The table below listed the density of states near the Fermi level and change in volume per atom of 19 point defects in crystals that contain aluminium, all calculated with PBEsol in VASP.

| crystal | crystal structure | defect | DOS within 0.4 eV of the Fermi level (states/eV per atom) | change in volume (%) |
|---|---|---|---|---|
| Cr2AlC | P6_3/mmc | 25% V | 0.777 | 2.09 |
| YAlNi | P-62m | Cu-doped, cell of 27 atoms | 0.709 | 0.63 |
| V2AlC | P6_3/mmc | Sn-doped, cell of 32 atoms | 0.568 | 1.30 |
| Ta2Al5Ag | P4/mmm | Ga-doped, cell of 32 atoms | 0.516 | −0.06 |
| AlWN2 | P3m1 | 25% Co | 0.485 | −0.89 |
| AlAgTe2 | Pm | 25% Cd | 0.469 | 1.25 |
| Nb2AlC | P6_3/mmc | N-doped, cell of 32 atoms | 0.364 | −0.28 |
| Al3Cu | C2/m | B-doped, cell of 36 atoms | 0.361 | −0.60 |
| AlPd | CsCl type | Pb-doped, cell of 32 atoms | 0.341 | 2.66 |
| Zn3Al5 | P2/m | 8.33% Mg | 0.334 | 1.23 |
| Al2CoIr | P4/mmm | 6.25% Ga | 0.328 | 0.13 |
| Al3CuAg | P3m1 | In-doped, cell of 30 atoms | 0.318 | 2.88 |
| ZrAl3 | I4/mmm | 10% Ta | 0.282 | −0.95 |
| Al2Cu | antifluorite | 25% Ge | 0.268 | 0.24 |
| Al3NiRu2 | Cmmm | 12.5% Au, +0.75% biaxial strain in the (001) plane | 0.255 | 0.09 |
| CaAl2Si2 | P-3m1 | In-doped, cell of 30 atoms | 0.211 | 1.95 |
| NaAlSi | P4/nmm | 6.25% Mg | 0.178 | −0.86 |
| Al2AsN | P3m1 | Si-doped, cell of 36 atoms | 0.131 | 3.71 |
| AlGaAsN | P3m1 | 12.5% C | 0.108 | −0.72 |

Sorting the crystals by change in volume per atom left their density of states near the Fermi level values in no recognisable order. The 3 crystals that contain carbon had a mean density of states near the Fermi level of 0.570 states/eV per atom, against 0.331 states/eV per atom for the rest. In this set, the density of states near the Fermi level ranged from 0.108 states/eV per atom for AlGaAsN with 12.5% C to 0.777 states/eV per atom for Cr2AlC with 25% V.